**Crystals of two elements: c-axis lattice thermal conductivity at 300 K and volume per atom**

The table lists the c-axis lattice thermal conductivity at 300 K and volume per atom of 10 crystals of two elements, calculated with PET-MAD-S 1.6 in UPET 0.3.1.

```
crystal  structure  c-axis lattice thermal conductivity at 300 K (W/(m K))  volume per atom (Å³)
CdSe      wurtzite                                                    7.78                  28.8
SiSe2        I-42d                                                    7.93                  26.1
SiO2        P3_221                                                    9.72                  12.6
SiSn          R-3m                                                   10.43                  27.3
Si7Sn          R3m                                                   16.61                  21.8
AlSb      P4_2/mnm                                                   23.94                  30.9
SiGe          R-3m                                                   49.12                  21.4
GeC           R-3m                                                   72.30                  12.2
SiO2        rutile                                                  104.86                   7.8
BeO       wurtzite                                                  314.95                   6.8
```

The c-axis lattice thermal conductivity at 300 K ranges from 7.78 W/(m K) for CdSe to 314.95 W/(m K) for BeO. Where the volume per atom is larger, the c-axis lattice thermal conductivity at 300 K is usually lower.

AlSb and SiSe2 are an exception. With 30.9 Å³ against 26.1 Å³, AlSb has the larger volume per atom, yet its c-axis lattice thermal conductivity at 300 K of 23.94 W/(m K) is higher than the 7.93 W/(m K) of SiSe2. The c-axis lattice thermal conductivity at 300 K averages 143.18 W/(m K) among the 3 crystals that contain oxygen and 26.87 W/(m K) among the rest.